# A table of crystals of space group R3 with their density and volume per atom

Each row is one of 8 crystals of space group R3. The density and volume per atom come from calculations with PET-OMat-S. The program was UPET.

```
crystal,density (g/cm³),volume per atom (Å³)
Ru4SiPb3,12.11,18.1
CrWN2,11.82,9.3
Hf2FeAgO6,8.27,12.4
TaCr3Si4,7.06,13.2
Li2TaAsO6,6.17,9.8
Pd4TeS7,5.78,18.6
AlGa5Sb3As3,4.95,27.0
V2InTlO6,3.38,25.4
```

The largest volume per atom belongs to AlGa5Sb3As3, with 27.0 Å³. The smallest volume per atom belongs to CrWN2, with 9.3 Å³. Compare the volume per atom with the density. In most cases the crystal whose volume per atom is larger has the lower density. Ru4SiPb3 is an exception. Its volume per atom is larger than that of Li2TaAsO6 (18.1 Å³ against 9.8 Å³). Yet its density is higher: 12.11 g/cm³ against 6.17 g/cm³. Ru4SiPb3 has the larger volume per atom, yet it is the denser of the two. The reason is mass. Its atoms are heavier on average, 132 u against 37 u for Li2TaAsO6. Density is mean atomic mass over volume per atom, so this settles it.